## Results for crystals of two elements: Poisson's ratio, volume per atom and longitudinal speed of sound

For this report I calculated the Poisson's ratio, volume per atom and longitudinal speed of sound of 12 crystals of two elements with MACE-MPA-0, using MACE, and the results are collected in the table.

| crystal | Poisson's ratio | volume per atom (Å³) | longitudinal speed of sound (km/s) |
|---|---|---|---|
| MgPb3 (Cu3Au type) | 0.386 | 29.317 | 2.416 |
| Ti3Zn (Cu3Au type) | 0.337 | 16.157 | 5.307 |
| ZrS2 (I-42d) | 0.251 | 30.784 | 2.929 |
| Mg2Hf (cubic Laves) | 0.281 | 21.476 | 4.612 |
| Cu2Si (P-62m) | 0.380 | 12.329 | 4.869 |
| ThIr2 (cubic Laves) | 0.398 | 19.093 | 3.905 |
| CoCu5 (P-3m1) | 0.331 | 11.816 | 4.836 |
| CuMo (P4/mmm) | 0.387 | 13.897 | 5.683 |
| Th2Cu (I4/mcm) | 0.352 | 26.055 | 2.911 |
| Ti2N (rutile) | 0.267 | 12.309 | 8.516 |
| Ga3Ru5 (Cmmm) | 0.355 | 14.107 | 5.725 |
| InNi2 (C2/m) | 0.369 | 14.148 | 4.049 |

As far as I can see, the volume per atom tends to be smaller where the longitudinal speed of sound is higher, with some exceptions. I noticed at least one case that does not fit. With 5.725 km/s, the longitudinal speed of sound of Ga3Ru5 is higher than the 4.836 km/s of CoCu5, but the volume per atom of Ga3Ru5 is larger, at 14.107 Å³ against 11.816 Å³. The longitudinal speed of sound ranges from 2.416 km/s for MgPb3 to 8.516 km/s for Ti2N.